Calculated distance to the site's neighbours and maximum gap near the Fermi level for point defects in crystals that contain sulfur

This page collects the distance to the site's neighbours and maximum gap near the Fermi level of 14 point defects in crystals that contain sulfur, as calculated with PBEsol in GPAW.

```
crystal	crystal structure	defect	mean distance to neighbours (Å)	max. gap near the Fermi level (eV)
TaCu3S4	P-43m	8.33% Zn	2.3935	1.755
Ga4Se3S	–	Ge-doped, sheet, cell of 32 atoms	2.5231	1.689
MoS2	–	4.17% P, sheet	2.3792	1.524
WSeS	–	25% As, sheet	2.5634	1.475
BaS	I4/mmm	6.25% Sb, +1% biaxial strain in the (001) plane	3.3376	1.069
SnSeS	–	8.33% Cl, sheet	2.7920	0.865
Zn3HgS4	Pm	16.7% Al, +2% biaxial strain in the (010) plane	2.3276	0.771
BaAg2S2	C2/m	12.5% As, −3% biaxial strain in the (10-10) plane	2.5693	0.533
LiHS	Pmc2_1	25% Mn	2.3825	0.387
Mo2TeSeS2	–	12.5% Fe, sheet	2.3747	0.375
CdZnS2	Cmc2_1	25% Sb, −2% biaxial strain in the (10-10) plane	2.7445	0.368
ZnS	zinc blende	25% Br	2.8823	0.333
ZrPtSe2S2	–	8.33% Cl, sheet	2.7841	0.326
TiSeS	–	14.3% Fe, sheet	2.3631	0.323
```

- The maximum gap near the Fermi level ranges from 0.323 eV for TiSeS with 14.3% Fe up to 1.755 eV for TaCu3S4 with 8.33% Zn.
- There is no clear trend linking the distance to the site's neighbours to the maximum gap near the Fermi level in this set.
- TaCu3S4 with 8.33% Zn and LiHS with 25% Mn have almost the same distance to the site's neighbours (2.3935 Å and 2.3825 Å), but their maximum gap near the Fermi level differs clearly: 1.755 eV against 0.387 eV.